## Crystals that contain iron: net spin moment per atom and formation energy

The table lists the net spin moment per atom and formation energy of 9 crystals that contain iron, calculated with LDA in Quantum ESPRESSO.

| crystal | net moment per atom (μB) | formation energy (eV/atom) |
|---|---|---|
| Fe2SiO4 (Fmm2) | 0.0 | -1.862 |
| MnFe2NiB4 (Pm) | 0.4 | -0.457 |
| Fe4N (Pm-3m) | 1.3 | -0.214 |
| Fe2NiPdPt2 (Cm) | 1.2 | -0.114 |
| FeSn (P6/mmm) | 0.7 | -0.061 |
| Fe5Co3Pt2 (P4/mmm) | 1.9 | -0.034 |
| Fe7Co (Im-3m) | 2.2 | 0.008 |
| Fe2Co2NiPd (Cm) | 1.6 | 0.046 |
| Fe5Co3Ni2 (P4/mmm) | 2.0 | 0.060 |

At the two ends of the net spin moment per atom range are Fe7Co, with 2.2 μB, and Fe2SiO4, with 0.0 μB. Crystals with a larger net spin moment per atom mostly have a higher formation energy as well. Fe4N and FeSn break the pattern. Fe4N has the larger net spin moment per atom, 1.3 μB to 0.7 μB, but its formation energy is lower, -0.214 eV/atom to -0.061 eV/atom. The mean net spin moment per atom is 1.9 μB for the 4 crystals that contain cobalt and 0.7 μB for all others.